### Nitrogen-doped crystals: substitution energy and distance to the site's neighbours

We calculated the substitution energy and distance to the site's neighbours of 17 nitrogen-doped crystals. The method was r2SCAN, and the runs were done in the unnamed code.

| crystal | crystal structure | defect | substitution energy (eV) | mean distance to neighbours (Å) |
|---|---|---|---|---|
| Lu2TaNbO8 | P2 | N-doped, cell of 24 atoms | 5.322 | 1.9896 |
| MgVO3 | Cmcm | N-doped, cell of 40 atoms | 3.549 | 1.5873 |
| SiSn | Cm | N-doped, cell of 32 atoms | 0.354 | 2.2450 |
| La3GaO | Pm-3m | N-doped, cell of 35 atoms | 2.629 | 2.4901 |
| SiGeO4 | Cmmm | N-doped, cell of 24 atoms | 4.474 | 1.8602 |
| YC2 | I4/mmm | N-doped, cell of 24 atoms | -0.966 | 1.2984 |
| Ti2GaC | P6_3/mmc | N-doped, cell of 32 atoms | -2.030 | 2.0915 |
| Cu2O | Pn-3m | N-doped, cell of 24 atoms | 2.619 | 1.7988 |
| Ag2O | Pn-3m | N-doped, cell of 24 atoms | 3.185 | 2.0023 |
| Si9C | R3m | N-doped, cell of 40 atoms | -1.654 | 1.6705 |
| HfTa2Nb2C5 | R3m | N-doped, cell of 30 atoms | -0.986 | 2.3114 |
| Ti3O | P-31c | N-doped, cell of 48 atoms | 1.764 | 2.0824 |
| Ti8C5 | R-3m | N-doped, cell of 52 atoms | -2.088 | 2.1485 |
| Li3AsO4 | Pmn2_1 | N-doped, cell of 32 atoms | 5.237 | 1.9664 |
| MgNi3C | Pm-3m | N-doped, cell of 35 atoms | -0.434 | 1.8922 |
| ZnSiO3 | Imm2 | N-doped, cell of 50 atoms | 4.404 | 1.9618 |
| Re3MoO12 | P4/mmm | N-doped, cell of 32 atoms | 3.438 | 1.8812 |

Now compare the substitution energy with the distance to the site's neighbours. In this table there is no clear relation between them. Each defect is neutral. The energy is for atoms swapped with the pure elements.